# Table of net spin moment per atom, c-axis product of resistivity and mean free path and basal-plane Drude plasma energy for crystals of space group R-3m

Listed here are net spin moment per atom, c-axis product of resistivity and mean free path and basal-plane Drude plasma energy for 6 crystals of space group R-3m. They were obtained from calculations with VASP at the PBEsol level.

| crystal | net moment per atom (μB) | c-axis product of resistivity and mean free path (×10⁻¹⁶ Ω m²) | basal-plane Drude plasma energy (eV) |
|---|---|---|---|
| FeNi2Pt | 1.056 | 10.34 | 6.9 |
| FeCoNi2 | 1.341 | 9.81 | 6.5 |
| AlCo | 0.314 | 5.40 | 4.9 |
| CoIr | 0.000 | 4.35 | 8.1 |
| FeNi2Au | 0.992 | 11.85 | 6.7 |
| CoNiRu2 | 0.229 | 7.00 | 7.8 |

At the upper end of the net spin moment per atom range is FeCoNi2 with 1.341 μB. At the lower end is CoIr with 0.000 μB. In general, the c-axis product of resistivity and mean free path is larger where the net spin moment per atom is larger. The relation is a tendency, not a rule. FeCoNi2 and FeNi2Au do not follow this tendency. FeCoNi2 has the larger net spin moment per atom (1.341 μB against 0.992 μB), but its c-axis product of resistivity and mean free path (9.81 ×10⁻¹⁶ Ω m²) is smaller than that of FeNi2Au (11.85 ×10⁻¹⁶ Ω m²). Averaged over the 3 crystals that contain iron, the net spin moment per atom is 1.130 μB, against 0.181 μB for the remaining crystals.